### Calculated mean nearest-neighbour distance, bulk modulus and Young's modulus of crystals that contain niobium

For 12 crystals that contain niobium, the table lists mean nearest-neighbour distance, bulk modulus and Young's modulus as calculated at the rVV10 level in the unnamed code. Note on the table: the mean atomic mass is taken from the formula and is not a calculated quantity.

```json
[
  {"crystal": "Nb2O5 (C2/m)", "mean nearest-neighbour distance (Å)": 1.88, "bulk modulus (GPa)": 151.7, "mean atomic mass (u)": 38, "Young's modulus (GPa)": 138},
  {"crystal": "TaNbS4 (P-6m2)", "mean nearest-neighbour distance (Å)": 2.50, "bulk modulus (GPa)": 52.9, "mean atomic mass (u)": 67, "Young's modulus (GPa)": 78},
  {"crystal": "TaNb3S8 (P-3m1)", "mean nearest-neighbour distance (Å)": 2.50, "bulk modulus (GPa)": 46.5, "mean atomic mass (u)": 60, "Young's modulus (GPa)": 73},
  {"crystal": "NbMoS4 (P-6m2)", "mean nearest-neighbour distance (Å)": 2.47, "bulk modulus (GPa)": 55.5, "mean atomic mass (u)": 53, "Young's modulus (GPa)": 73},
  {"crystal": "NbMoS4 (C2/m)", "mean nearest-neighbour distance (Å)": 2.45, "bulk modulus (GPa)": 54.3, "mean atomic mass (u)": 53, "Young's modulus (GPa)": 72},
  {"crystal": "NbWSe4 (P-6m2)", "mean nearest-neighbour distance (Å)": 2.61, "bulk modulus (GPa)": 49.1, "mean atomic mass (u)": 99, "Young's modulus (GPa)": 68},
  {"crystal": "NbVS4 (P-6m2)", "mean nearest-neighbour distance (Å)": 2.45, "bulk modulus (GPa)": 50.5, "mean atomic mass (u)": 45, "Young's modulus (GPa)": 61},
  {"crystal": "NbRuS4 (P-6m2)", "mean nearest-neighbour distance (Å)": 2.45, "bulk modulus (GPa)": 55.8, "mean atomic mass (u)": 54, "Young's modulus (GPa)": 59},
  {"crystal": "NbS2 (Cmcm)", "mean nearest-neighbour distance (Å)": 2.50, "bulk modulus (GPa)": 51.7, "mean atomic mass (u)": 52, "Young's modulus (GPa)": 54},
  {"crystal": "NbSe2 (P6_3/mmc)", "mean nearest-neighbour distance (Å)": 2.64, "bulk modulus (GPa)": 45.7, "mean atomic mass (u)": 84, "Young's modulus (GPa)": 49},
  {"crystal": "NbFeTe2Se2 (P-6m2)", "mean nearest-neighbour distance (Å)": 2.66, "bulk modulus (GPa)": 39.1, "mean atomic mass (u)": 94, "Young's modulus (GPa)": 34},
  {"crystal": "NbSbSe4 (P-6m2)", "mean nearest-neighbour distance (Å)": 2.76, "bulk modulus (GPa)": 38.2, "mean atomic mass (u)": 88, "Young's modulus (GPa)": 26}
]
```

Where the Young's modulus is higher, the bulk modulus tends to be higher too. TaNb3S8 and NbRuS4 go against this: TaNb3S8 has the higher Young's modulus of the two (73 GPa against 59 GPa), yet its bulk modulus is lower (46.5 GPa against 55.8 GPa).

I find a mean Young's modulus of 44 GPa for the 4 crystals that contain selenium and of 76 GPa for the remainder. Of all entries, Nb2O5 shows the highest Young's modulus (138 GPa) and NbSbSe4 the lowest (26 GPa).